For 14 crystals that contain oxygen I calculated the effective electron mass, density, band gap and mean nearest-neighbour distance with PBE+rVV10L, using VASP. The results are in the table.

```
crystal             electron mass (mₑ)  density (g/cm³)  band gap (eV)  mean nearest-neighbour distance (Å)
Ge2CO6 (C2)                       0.51             4.12          3.505                                 1.56
SiGeO4 (F-43m)                    0.47             2.34          3.781                                 1.64
SnSiO4 (F-43m)                    0.47             2.57          2.803                                 1.67
HfSiO4 (F-43m)                    0.64             3.22          4.598                                 1.68
ZrHfSiGeO8 (I-4m2)                1.47             6.04          4.655                                 1.77
GeSn3O8 (C2/m)                    0.17             6.56          0.677                                 1.98
MgZnO2 (P-4m2)                    0.26             4.16          1.847                                 1.98
Zr3GeO8 (C2/m)                    0.61             5.41          2.171                                 2.00
HgO (P3_121)                      1.86            10.52          1.167                                 2.07
TiO2 (fluorite)                   0.72             4.73          1.104                                 2.09
Sr2TiPbO6 (P4mm)                  0.32             5.95          0.578                                 2.11
HfO2 (fluorite)                   0.83            10.79          3.768                                 2.19
ZrO2 (fluorite)                   0.81             6.15          3.315                                 2.21
ZrCdBr2O2 (P4mm)                  0.42             5.58          1.368                                 2.45
```

There was a general tendency for a larger mean nearest-neighbour distance to go with a higher density. One exception was ZrCdBr2O2: its mean nearest-neighbour distance was larger than that of HgO (2.45 Å against 2.07 Å), yet its density was lower (5.58 g/cm³ against 10.52 g/cm³). The smallest mean nearest-neighbour distance belonged to Ge2CO6 (1.56 Å) and the largest mean nearest-neighbour distance to ZrCdBr2O2 (2.45 Å).